# Copper interstitials: maximum shift of a host atom and defect formation energy

For 18 copper interstitials we calculated the maximum shift of a host atom and defect formation energy with PBEsol in the unnamed plane-wave code, and the results are gathered in the table below.

```
crystal      crystal structure                                                                       defect  max. shift of a host atom (Å)  defect formation energy (eV)
Ge                    P6_3/mmc                                            Cu interstitial, cell of 49 atoms                           0.04                          1.62
BaCuAs                P6_3/mmc                                            Cu interstitial, cell of 25 atoms                           0.46                          1.95
Si12Ge3Sn                   Cm                                            Cu interstitial, cell of 33 atoms                           0.06                          1.25
BaAlGeF                 P4/nmm                                            Cu interstitial, cell of 33 atoms                           0.44                          1.50
BaSrCd4P4                 C2/m                                            Cu interstitial, cell of 31 atoms                           0.20                          1.61
In5AgSe4S4               P-42m                                            Cu interstitial, cell of 29 atoms                           3.88                          0.42
La3SO3                     R-3                                            Cu interstitial, cell of 29 atoms                           0.04                          0.85
SnSiO4                  C222_1                                            Cu interstitial, cell of 25 atoms                           0.25                          1.78
Si                     diamond                                            Cu interstitial, cell of 55 atoms                           0.06                          1.22
Si4SnC5                     Cm                                            Cu interstitial, cell of 31 atoms                           0.22                          4.54
CaMgZn4As4                P2/m                                            Cu interstitial, cell of 31 atoms                           0.61                          1.38
ThSO                    P4/nmm                                            Cu interstitial, cell of 25 atoms                           0.06                          1.78
AlGaInSb3                   Cm                                            Cu interstitial, cell of 37 atoms                           0.18                          1.47
Si5Ge3                    Amm2     Cu interstitial, +1% biaxial strain in the (100) plane, cell of 33 atoms                           0.08                          1.33
YNbO4                     P2/c                                            Cu interstitial, cell of 25 atoms                           0.16                          3.99
Mg3Sb2                   P-3m1  Cu interstitial, −1.5% biaxial strain in the (0001) plane, cell of 46 atoms                           0.37                          0.77
Zn2Hg3Te4Se                R3m                                            Cu interstitial, cell of 31 atoms                           2.06                          1.42
SiGe                        Cm                                            Cu interstitial, cell of 31 atoms                           0.13                          1.46
```

Knowing the defect formation energy of a crystal here does not tell you much about its maximum shift of a host atom, since the two are not related in any obvious way.

All defects here are neutral, and the energies are given for atoms exchanged with the pure elements.